Calculated minimum optical phonon frequency, formation energy and volume per atom for crystals that contain oxygen

Listed below are 7 crystals that contain oxygen with their minimum optical phonon frequency, formation energy and volume per atom, all calculated in MACE 0.3.16 with MACE-MPA-0.

| crystal | min. optical phonon at Γ (cm⁻¹) | formation energy (eV/atom) | volume per atom (Å³) |
|---|---|---|---|
| KScZr2O6 (P4/mmm) | -315.25 | -2.94 | 14.099 |
| BaMgCd2O4 (P4/mmm) | -225.59 | -1.54 | 15.643 |
| Si3CO8 (R3m) | -203.17 | -2.34 | 15.317 |
| ScSn2BiO6 (P4/mmm) | -194.78 | -1.61 | 14.713 |
| LaLuSc2O6 (R32) | -152.67 | -3.62 | 12.952 |
| LaSb3O8 (Cm) | -66.86 | -1.99 | 13.796 |
| HfTi2NbO8 (Cmm2) | 70.75 | -3.17 | 11.730 |

At 70.75 cm⁻¹, the minimum optical phonon frequency of HfTi2NbO8 is the highest in the table. That of KScZr2O6, at -315.25 cm⁻¹, is the lowest. As a rule, the minimum optical phonon frequency is lower where the volume per atom is larger, with some exceptions. Si3CO8 runs against this: its volume per atom is larger than that of KScZr2O6 (15.317 Å³ against 14.099 Å³), yet its minimum optical phonon frequency is higher (-203.17 cm⁻¹ against -315.25 cm⁻¹).

In the table of phonon frequencies, a negative value denotes an imaginary frequency. Such a mode shows that the structure is not stable in this form.